Volume per atom and basal-plane lattice thermal conductivity at 300 K of crystals of space group P-4m2 that contain sulfur

Below are volume per atom and basal-plane lattice thermal conductivity at 300 K of 8 crystals of space group P-4m2 that contain sulfur, calculated with PET-MAD-S 1.6 using UPET 0.3.1. The column of mean atomic mass is taken from the formulas alone.

| crystal | volume per atom (Å³) | basal-plane lattice thermal conductivity at 300 K (W/(m K)) | mean atomic mass (u) |
|---|---|---|---|
| Cd2TeS | 30.04 | 5 | 96.12 |
| Mg2TeS | 27.73 | 18 | 52.07 |
| Cd2SeS | 27.04 | 9 | 83.96 |
| CdHgS2 | 25.78 | 1 | 94.28 |
| MgCdS2 | 23.96 | 13 | 50.21 |
| CdZnS2 | 22.30 | 14 | 60.48 |
| Zn2SeS | 21.13 | 19 | 60.45 |
| MgZnS2 | 21.07 | 24 | 38.45 |

Crystals with a higher basal-plane lattice thermal conductivity at 300 K mostly have a lower mean atomic mass. Compare Zn2SeS with MgCdS2. Zn2SeS has the higher basal-plane lattice thermal conductivity at 300 K, 19 W/(m K) against 13 W/(m K), and still its mean atomic mass of 60.45 u is higher than the 50.21 u of MgCdS2. The basal-plane lattice thermal conductivity at 300 K is highest for MgZnS2 and lowest for CdHgS2, at 24 W/(m K) and 1 W/(m K) respectively.